Crystals of space group P4/nmm that contain sulfur and their density and lattice parameter a

Calculations with UPET at the PET-OMat-S level furnish the density and lattice parameter a of the 12 crystals of space group P4/nmm that contain sulfur collected in the following table. The column giving the mean atomic mass is derived from the formula, not from the calculations. Whether each of these crystals can be prepared is not something these calculations can establish, and a number of them exist only in theory.

<table>
<tr><th>crystal</th><th>density (g/cm³)</th><th>a (Å)</th><th>mean atomic mass (u)</th></tr>
<tr><td>KLiS</td><td>1.965</td><td>4.3349</td><td>26</td></tr>
<tr><td>NaCuS</td><td>3.885</td><td>3.9077</td><td>40</td></tr>
<tr><td>ZrSO</td><td>5.529</td><td>3.6194</td><td>46</td></tr>
<tr><td>ZrSiS</td><td>4.891</td><td>3.5604</td><td>50</td></tr>
<tr><td>LaHS</td><td>5.292</td><td>4.0615</td><td>57</td></tr>
<tr><td>SrAgSF</td><td>5.301</td><td>4.1155</td><td>62</td></tr>
<tr><td>ZrS</td><td>5.661</td><td>3.5945</td><td>62</td></tr>
<tr><td>LaCuSO</td><td>6.128</td><td>3.9945</td><td>63</td></tr>
<tr><td>LuS2</td><td>7.073</td><td>3.7875</td><td>80</td></tr>
<tr><td>PtSO</td><td>10.452</td><td>3.6123</td><td>81</td></tr>
<tr><td>CeBiS2O</td><td>6.434</td><td>4.0209</td><td>86</td></tr>
<tr><td>Pb2SeS</td><td>7.631</td><td>4.3259</td><td>131</td></tr>
</table>

The density does not appear to follow the lattice parameter a in any consistent way here.